In this section we compare 14 elemental crystals. With PBEsol+D3 in GPAW 26.7.0, we calculate their density and volume per atom, which the table lists.

```
crystal	density (g/cm³)	volume per atom (Å³)
Pb (hcp)	11.9	28.83
Sb (hcp)	7.9	25.44
Hf (hcp)	14.0	21.14
Hf (P6/mmm)	14.2	20.85
As (R-3m)	6.0	20.66
As (Pm-3m)	6.5	19.16
Ta (hcp)	17.0	17.69
Al (P6_3/mmc)	2.8	15.92
Ti (P6/mmm)	5.0	15.78
W (bcc)	19.9	15.36
Pt (hcp)	22.0	14.71
Pd (hcp)	12.4	14.23
Zn (bcc)	7.9	13.67
Co (hcp)	9.7	10.14
```

Of all the crystals here, Pt shows the highest density, at 22.0 g/cm³, while Al shows the lowest density, at 2.8 g/cm³. For this set of crystals, knowing the volume per atom tells us little about the density. The density follows from two numbers: the mean atomic mass and the volume per atom. Mass in u over volume in Å³, times 1.6605, yields g/cm³. With a volume per atom of 20.85 Å³ for Hf (P6/mmm) and 20.66 Å³ for As (R-3m), the two crystals are almost equal in this respect, yet the density is 14.2 g/cm³ for Hf (P6/mmm) and 6.0 g/cm³ for As (R-3m).